### Calculated change in volume per atom and maximum gap near the Fermi level of point defects in crystals that contain lead

The table below lists the change in volume per atom and maximum gap near the Fermi level of 15 point defects in crystals that contain lead, as calculated with r2SCAN in the unnamed plane-wave code.

\begin{tabular}{lrrrr}
\hline
crystal & crystal structure & defect & change in volume (\%) & max. gap near the Fermi level (eV) \\
\hline
Pb2Bi2Te5 & Cm & Sn-doped, cell of 36 atoms & -0.66 & 0.2 \\
Sn3Pb3Se5S & P3m1 & Sb-doped, cell of 48 atoms & 0.21 & 0.3 \\
SnPbTeS & R3m & Ga-doped, cell of 28 atoms & -3.95 & 0.3 \\
Mg3Pb4Se4S3 & R3m & 25\% Sn & -1.00 & 0.4 \\
Pb7Se2S5 & P-1 & Bi-doped, cell of 28 atoms & -0.18 & 0.6 \\
PbSe & rock salt & Be-doped, cell of 32 atoms & -0.33 & 0.7 \\
Pb3Se2S & Immm & Li-doped, cell of 30 atoms & -2.60 & 0.8 \\
Si5PbN8 & R-3m & C-doped, cell of 28 atoms & 0.65 & 0.9 \\
ScTaPb2O6 & Amm2 & In-doped, cell of 30 atoms & -0.14 & 1.1 \\
SnPb3O6 & R-3 & 8.33\% In & -0.92 & 1.3 \\
KNaLi6Pb2O8 & P1 & Cd-doped, cell of 36 atoms & 3.89 & 1.6 \\
Pb2BrClF2 & P4mm & S-doped, cell of 24 atoms & 0.57 & 2.1 \\
Ti3PbO7 & P2\_1/m & Sb-doped, cell of 44 atoms & -0.81 & 2.5 \\
PbSb2O6 & P-31m & Sn-doped, cell of 54 atoms & -1.11 & 2.5 \\
WPb2O5 & C2/m & Ta-doped, cell of 32 atoms & -2.93 & 3.3 \\
\hline
\end{tabular}

The smallest maximum gap near the Fermi level is obtained for Sn-doped Pb2Bi2Te5, with 0.2 eV, and the largest for Ta-doped WPb2O5, with 3.3 eV. The values of the change in volume per atom and of the maximum gap near the Fermi level show no evident relation to each other in this table.